# Data set: crystals that contain zirconium and their minimum direct gaps

The minimum direct gaps of 10 crystals that contain zirconium are given below. These values come from calculations with HSE03 in VASP. Before these calculations, all structures had been relaxed with PBEsol. The calculations do not produce the mean atomic mass. That value is fixed by the composition of each crystal.

| crystal | structure | minimum direct gap (eV) | mean atomic mass (u) |
|---|---|---|---|
| Ba2Sc4ZrTiO12 | Pm | 3.9 | 39.28 |
| ZrSnS4 | I-4 | 2.4 | 56.36 |
| ZrPdSi | half-Heusler | 1.6 | 75.24 |
| SrZrO3 | Imma | 5.1 | 45.37 |
| ZrTi2Si3O12 | P1 | 5.6 | 25.73 |
| CsRbZrI6 | F-43m | 2.4 | 119.00 |
| ZrO2 | P4_2/nmc | 5.5 | 41.07 |
| Sr2ZrTiO6 | P4mm | 3.6 | 41.03 |
| ZrSnO4 | C2 | 4.0 | 45.66 |
| ZrTiO4 | C2 | 4.9 | 33.85 |

- For ZrTi2Si3O12 the minimum direct gap is 5.6 eV, the largest value in the table. For ZrPdSi it is 1.6 eV, the smallest value.
- Compare any two crystals in the table. In most cases, the one with the larger minimum direct gap has the lower mean atomic mass.
- An example against the trend is SrZrO3 compared with Ba2Sc4ZrTiO12. With 5.1 eV against 3.9 eV, SrZrO3 has the larger minimum direct gap. Its mean atomic mass, however, is higher: 45.37 u against 39.28 u.
- Some crystals here contain oxygen, namely 7 of them. Their minimum direct gap averages 4.7 eV. The rest average 2.1 eV.